Results for point defects in crystals that contain oxygen: maximum atomic spin moment and maximum gap near the Fermi level

I've put the maximum atomic spin moment and maximum gap near the Fermi level of 13 point defects in crystals that contain oxygen into the table below. The figures come from RPBE calculations run in SIESTA 5.4.2. Bear in mind that the structures were relaxed with a different method, r2SCAN, before these runs.

| crystal | crystal structure | defect | max. spin moment of an atom (μB) | max. gap near the Fermi level (eV) |
|---|---|---|---|---|
| LaTa2AlO8 | C2 | Ta vacancy (6-fold site), cell of 35 atoms | 0.143 | 2.583 |
| KAgO2 | Cmcm | 25% Sr | 0.165 | 1.364 |
| NaNO3 | R-3c | N interstitial, cell of 31 atoms | 0.331 | 1.399 |
| La2Ti2O7 | Fd-3m | Li interstitial, cell of 45 atoms | 0.399 | 3.105 |
| GeSnO4 | Pc | Al-doped, cell of 24 atoms | 0.450 | 2.413 |
| CaMo2PbO8 | I-4 | Cu interstitial, cell of 25 atoms | 0.505 | 1.410 |
| Mg3Al2O6 | R3m | Al vacancy (6-fold site), cell of 43 atoms | 0.510 | 3.362 |
| LaYTa2O8 | C2 | Y-on-Ta antisite (site 1 of 2), cell of 24 atoms | 0.534 | 3.935 |
| Mg2TiSiO6 | R3 | Ti vacancy, cell of 39 atoms | 0.650 | 2.334 |
| SiGeSn2O8 | P2 | Sn vacancy (site 1 of 2), cell of 47 atoms | 0.655 | 1.772 |
| Zr2HfTiO8 | I-4 | Ti vacancy, cell of 47 atoms | 0.760 | 2.419 |
| Ge2SnO6 | C2/c | V-doped, cell of 36 atoms | 0.925 | 2.043 |
| BiFeO3 | R3c | Mn-doped, cell of 30 atoms | 3.832 | 0.343 |

The Y-on-Ta antisite in LaYTa2O8 has the largest maximum gap near the Fermi level in the table, at 3.935 eV, and Mn-doped BiFeO3 the smallest, at 0.343 eV. The maximum atomic spin moment and the maximum gap near the Fermi level seem to vary quite independently of each other in these crystals. Although the Cu interstitial in CaMo2PbO8 and the Al vacancy in Mg3Al2O6 share nearly the same maximum atomic spin moment, 0.505 μB against 0.510 μB, the maximum gap near the Fermi level of the Cu interstitial in CaMo2PbO8 is 1.410 eV and that of the Al vacancy in Mg3Al2O6 is 3.362 eV, a clear difference.